## Band gaps computed for a set of crystals that contain gallium

Computed values of the band gaps are given for 11 crystals that contain gallium. We used rev-vdW-DF2 within VASP 6.6.1. Before computing these properties, we relaxed each structure with r2SCAN. The mean atomic mass is not a computed result. It follows directly from the chemical formula.

| crystal | structure | mean atomic mass (u) | band gap (eV) |
|---|---|---|---|
| Ga2BP3 | P3m1 | 40.53 | 0.89 |
| Cs2AlGaS4 | C2 | 61.35 | 3.09 |
| AlGa2As3 | P3m1 | 65.20 | 0.67 |
| Ga2InBN4 | P3m1 | 40.14 | 0.96 |
| Sc3GaO6 | R3 | 30.06 | 4.27 |
| ScGaO3 | P6_3/mmc | 32.54 | 2.90 |
| MgAlGaO4 | Cm | 26.43 | 3.26 |
| AlGa3InN5 | R3m | 42.10 | 0.80 |
| GaCuHg2Se3S | Cm | 100.43 | 0.00 |
| Ga2CoNi | P4mm | 64.27 | 0.00 |
| Ga3BAs3N | Cm | 57.34 | 0.00 |

We separate the 3 crystals that contain oxygen from the rest. Their mean band gap is 3.48 eV, against 0.80 eV for the others. We observe an inverse trend between the mean atomic mass and the band gap. Exceptions may occur. The trend does not hold for Cs2AlGaS4 and Ga2BP3. Cs2AlGaS4 has a mean atomic mass of 61.35 u, which is higher than the 40.53 u of Ga2BP3. Its band gap of 3.09 eV is still larger than the 0.89 eV of Ga2BP3.